## Calculated maximum atomic spin moment and formation energy for crystals of space group P4/mmm that contain mercury

For 7 crystals of space group P4/mmm that contain mercury, the maximum atomic spin moment and formation energy were calculated with PBEsol, using GPAW, and are collected in the following table. The mean atomic mass in the table was not calculated but follows from the formula of each crystal. Whether all of these crystals can actually be made is not shown by such calculations, and some exist only on paper.

| crystal | max. spin moment of an atom (μB) | mean atomic mass (u) | formation energy (eV/atom) |
|---|---|---|---|
| MnHg3 | 3.7 | 164 | 0.23 |
| LuMnHg2 | 3.6 | 158 | -0.09 |
| Mn2NiHg3 | 3.6 | 128 | 0.28 |
| Ba2Ca2Fe3HgO8 | 2.7 | 53 | -1.91 |
| Ba2FeHgO4 | 2.7 | 74 | -1.85 |
| Ba2MnHgO4 | 2.6 | 74 | -1.99 |
| Ba2CoHgO4 | 1.6 | 75 | -1.69 |

- The largest maximum atomic spin moment in the table is found for MnHg3 (3.7 μB), and the smallest for Ba2CoHgO4 (1.6 μB).
- A tendency can be seen for the maximum atomic spin moment to be larger where the formation energy is higher.
- Against this tendency, Ba2CoHgO4 has a higher formation energy than Ba2Ca2Fe3HgO8 (-1.69 eV/atom against -1.91 eV/atom) and still a smaller maximum atomic spin moment (1.6 μB against 2.7 μB).